**On the surface energy, work function and density of states near the Fermi level of films that contain phosphorus**

The following table gathers calculated surface energy, work function and density of states near the Fermi level for 8 films that contain phosphorus. The calculations were performed in GPAW 26.7.0 at the PBE level.

```json
[
  {"crystal": "TaVP2(010)", "crystal structure": "Imm2", "film": "6.6 Å", "surface energy (J/m²)": 2.60, "work function (eV)": 4.8, "DOS within 0.2 eV of the Fermi level (states/eV per atom)": 0.626},
  {"crystal": "NbVAsP(100)", "crystal structure": "Imm2", "film": "8.3 Å", "surface energy (J/m²)": 2.34, "work function (eV)": 4.5, "DOS within 0.2 eV of the Fermi level (states/eV per atom)": 0.996},
  {"crystal": "LaB5P(110)", "crystal structure": "P4mm", "film": "5.9 Å", "surface energy (J/m²)": 1.94, "work function (eV)": 4.1, "DOS within 0.2 eV of the Fermi level (states/eV per atom)": 0.351},
  {"crystal": "Mo2AsP(100)", "crystal structure": "Pmn2_1", "film": "5.0 Å", "surface energy (J/m²)": 1.67, "work function (eV)": 4.6, "DOS within 0.2 eV of the Fermi level (states/eV per atom)": 0.577},
  {"crystal": "CaCo2P2(100)", "crystal structure": "I4/mmm", "film": "5.8 Å", "surface energy (J/m²)": 1.32, "work function (eV)": 4.0, "DOS within 0.2 eV of the Fermi level (states/eV per atom)": 0.501},
  {"crystal": "Ti2PBr(11-20)", "crystal structure": "P-6m2", "film": "5.1 Å", "surface energy (J/m²)": 0.80, "work function (eV)": 4.3, "DOS within 0.2 eV of the Fermi level (states/eV per atom)": 0.975},
  {"crystal": "Pb2PF(11-20)", "crystal structure": "R-3m", "film": "6.2 Å", "surface energy (J/m²)": 0.53, "work function (eV)": 4.2, "DOS within 0.2 eV of the Fermi level (states/eV per atom)": 0.287},
  {"crystal": "Cs2ZrAsP(010)", "crystal structure": "Immm", "film": "8.0 Å", "surface energy (J/m²)": 0.27, "work function (eV)": 2.9, "DOS within 0.2 eV of the Fermi level (states/eV per atom)": 1.050}
]
```

In most cases, the crystal with the larger work function of a given pair is also the one with the higher surface energy. The tendency does not hold for Ti2PBr(11-20) and LaB5P(110). Although the work function of Ti2PBr(11-20) is larger (4.3 eV as against 4.1 eV), its surface energy of 0.80 J/m² is lower than the 1.94 J/m² of LaB5P(110). At 4.8 eV, the work function of TaVP2(010) is the largest in the table, whereas that of Cs2ZrAsP(010), at 2.9 eV, is the smallest.